How crystals of space group P4mm compare in maximum atomic spin moment, density and mean nearest-neighbour distance

What follows are the calculated maximum atomic spin moment, density and mean nearest-neighbour distance of 7 crystals of space group P4mm. The method was PBE, and the program was SIESTA. Computing a crystal's properties does not show that it can be made. Several of these crystals exist only on paper.

```
crystal     max. spin moment of an atom (μB)  density (g/cm³)  mean nearest-neighbour distance (Å)
Fe3PdPt                                3.126            11.46                                2.623
HfNbCr2N2                              0.000             9.57                                2.103
ZnCoNiSn                               0.739             9.02                                2.595
Al3CoNiIr                              0.468             8.61                                2.515
SrCaMn2Bi4                             4.215             7.61                                3.118
SrCaCr2Bi4                             4.180             7.46                                3.137
MnZnAlCu                               2.690             6.69                                2.579
```

The maximum atomic spin moment is largest for SrCaMn2Bi4 (4.215 μB) and smallest for HfNbCr2N2 (0.000 μB). Look down the table, and a pattern appears. A larger maximum atomic spin moment generally goes with a larger mean nearest-neighbour distance. The tendency does not hold for SrCaMn2Bi4 and SrCaCr2Bi4. Of the two, SrCaMn2Bi4 has the larger maximum atomic spin moment, at 4.215 μB compared with 4.180 μB. But its mean nearest-neighbour distance of 3.118 Å is smaller than the 3.137 Å of SrCaCr2Bi4.